Listed here are 10 crystals that contain aluminium together with their volume per atom and density. The calculations used PBE as implemented in VASP 6.6.1. The column of mean atomic mass is taken from the formulas alone.

```
crystal             mean atomic mass (u)  volume per atom (Å³)  density (g/cm³)
Al3Pt (Fm-3m)                         69                  15.5            7.388
AlB2N3 (Cmcm)                         15                  10.6            2.359
ScAl4 (I4/m)                          31                  17.7            2.873
LiAl3O (Pm-3m)                        21                  15.8            2.178
AlRu3 (P6/mmm)                        83                  18.4            7.470
AlIn3N2 (P3m1)                        67                  19.3            5.734
Al3Cu (Cu3Au type)                    36                  15.2            3.957
Al3C (I4/mmm)                         23                  13.5            2.863
LiAl2B2 (P3m1)                        17                  12.0            2.276
Al2GaAs3 (I-4m2)                      58                  23.6            4.088
```

Crystals with a higher density mostly have a higher mean atomic mass as well. The trend does not hold for AlB2N3 and LiAl3O. Although the density of AlB2N3 is higher (2.359 g/cm³ versus 2.178 g/cm³), its mean atomic mass is lower (15 u versus 21 u). Although the atoms of LiAl3O are heavier than those of AlB2N3, each takes up 15.8 Å³ against 10.6 Å³. Since density is mean atomic mass divided by volume per atom, this larger volume makes LiAl3O the less dense crystal.